The table lists the formation energy and band gap of 13 crystals of space group Amm2 that contain phosphorus, as calculated with r2SCAN+rVV10 in VASP. Unlike the other columns, the mean atomic mass follows directly from the formula.

```
crystal,formation energy (eV/atom),band gap (eV),mean atomic mass (u)
In4AsP3,-0.346,0.77,78.39
InB2PN2,-0.083,0.87,32.57
GaB5P3N3,-0.152,0.79,21.56
Al2PN,-0.591,0.59,24.74
GaB2As2P,0.274,0.23,45.36
Al4AsP3,-0.694,1.61,34.47
Al2B4P3N3,-0.398,0.94,19.35
AlBPN,-0.242,0.00,20.69
InBPN,0.530,0.00,42.65
GaBPN,0.121,0.00,31.38
GaB2PN2,-0.336,1.22,25.06
Ga2PN,-0.051,0.18,46.11
AlB2PN2,-0.578,1.13,17.93
```

Where the band gap is larger, the formation energy is mostly lower. This tendency is not followed by GaB2PN2 and Al2PN. Although GaB2PN2 has the larger band gap (1.22 eV, compared with 0.59 eV for Al2PN), its formation energy of -0.336 eV/atom is higher than the -0.591 eV/atom of Al2PN.